Net spin moment per atom, mean nearest-neighbour distance and band gap of sheets that contain bromine

I calculated the net spin moment per atom, mean nearest-neighbour distance and band gap of 8 sheets that contain bromine with r2SCAN, running VASP, and set out the values in the table below.

```
crystal     net moment per atom (μB)  mean nearest-neighbour distance (Å)  band gap (eV)
V2Br3ClF2                       0.50                               2.2313            0.5
V2Br3Cl2F                       0.50                               2.2692            0.6
Cr2Br3Cl3                       0.75                               2.4138            2.2
Cr2IBr3Cl2                      0.75                               2.4604            1.9
CrBr3                           0.75                               2.5097            2.1
CrGaBr6                         0.38                               2.5145            2.3
FeBr2                           1.33                               2.6134            0.0
Zn3FeBr8                        0.33                               2.6208            0.0
```

No crystal in the table exceeds FeBr2 in net spin moment per atom (1.33 μB), and none falls below Zn3FeBr8 (0.33 μB). I can see no clear relation between net spin moment per atom and mean nearest-neighbour distance in this table.